Densities of states near the Fermi level of crystals of two elements

The 10 crystals of two elements in the table below were treated with PBEsol in Elk, and their calculated densities of states near the Fermi level are listed. The crystal structures used in these calculations had previously been relaxed with LDA. The column for mean atomic mass requires no calculation, since it is fixed by the formula of each crystal.

| crystal | structure | DOS within 0.2 eV of the Fermi level (states/eV per atom) | mean atomic mass (u) |
|---|---|---|---|
| Ta3Mo | P4/mmm | 1.093 | 159.70 |
| YAg2 | cubic Laves | 0.857 | 101.55 |
| HgSb3 | Cu3Au type | 0.674 | 141.47 |
| NiSe | NiAs type | 0.605 | 68.83 |
| MnPd | CsCl type | 0.594 | 80.68 |
| GaSi | zinc blende | 0.559 | 48.90 |
| YNi2 | cubic Laves | 0.493 | 68.76 |
| BeAl | WC type | 0.388 | 18.00 |
| GaP | NiAs type | 0.351 | 50.35 |
| SnC | R-3m | 0.141 | 65.36 |

Broadly speaking, the mean atomic mass follows the density of states near the Fermi level: where one is higher, the other is usually higher. GaSi and SnC depart from this pattern: with 0.559 states/eV per atom against 0.141 states/eV per atom, GaSi has the higher density of states near the Fermi level, yet its mean atomic mass of 48.90 u is lower than the 65.36 u found for SnC. The highest density of states near the Fermi level in the table is that of Ta3Mo (1.093 states/eV per atom), and the lowest is that of SnC (0.141 states/eV per atom).